For 19 crystals of space group Pnma that contain cobalt, the volume per atom and formation energy were calculated with PBE using VASP, and the results are collected in the following table. Derived from the formula alone, the mean atomic mass is not a calculated result. Calculations of this kind do not show whether all of these crystals can be made, and some of them exist only on paper.

| crystal | volume per atom (Å³) | formation energy (eV/atom) | mean atomic mass (u) |
|---|---|---|---|
| TmCo2Si | 14.5 | -0.55 | 79 |
| HoCoSn | 20.2 | -0.49 | 114 |
| TaCoSi2 | 13.7 | -0.34 | 74 |
| LuCoNi4Pb | 14.5 | -0.17 | 97 |
| GaCoPd4 | 14.7 | -0.20 | 92 |
| TbCoSn | 20.5 | -0.48 | 112 |
| ErCo2Ge | 15.5 | -0.40 | 89 |
| CoMoB | 10.2 | -0.45 | 55 |
| MnCoAs | 12.9 | -0.26 | 63 |
| CoPd2As | 14.6 | -0.13 | 87 |
| DyGaCo | 17.8 | -0.50 | 97 |
| ZrCoSi | 14.8 | -0.87 | 59 |
| ScCoSi | 14.6 | -0.84 | 44 |
| CrCoSi | 11.9 | -0.41 | 46 |
| HoIn4CoRh | 20.6 | -0.27 | 112 |
| Ca2DyCoSb3 | 27.6 | -0.71 | 95 |
| TiCoSi | 13.0 | -0.81 | 45 |
| TmZn2CoAs3 | 18.4 | -0.38 | 83 |
| LaZnCo | 19.4 | -0.20 | 88 |

- Where the mean atomic mass is higher, the volume per atom is mostly larger too.
- LuCoNi4Pb and TmZn2CoAs3 run against this tendency: the mean atomic mass of LuCoNi4Pb is higher (97 u against 83 u), yet its volume per atom is smaller (14.5 Å³ against 18.4 Å³).
- The volume per atom spans from 10.2 Å³ for CoMoB up to 27.6 Å³ for Ca2DyCoSb3.
- The 6 crystals that contain silicon have a mean volume per atom of 13.8 Å³, the others one of 17.5 Å³.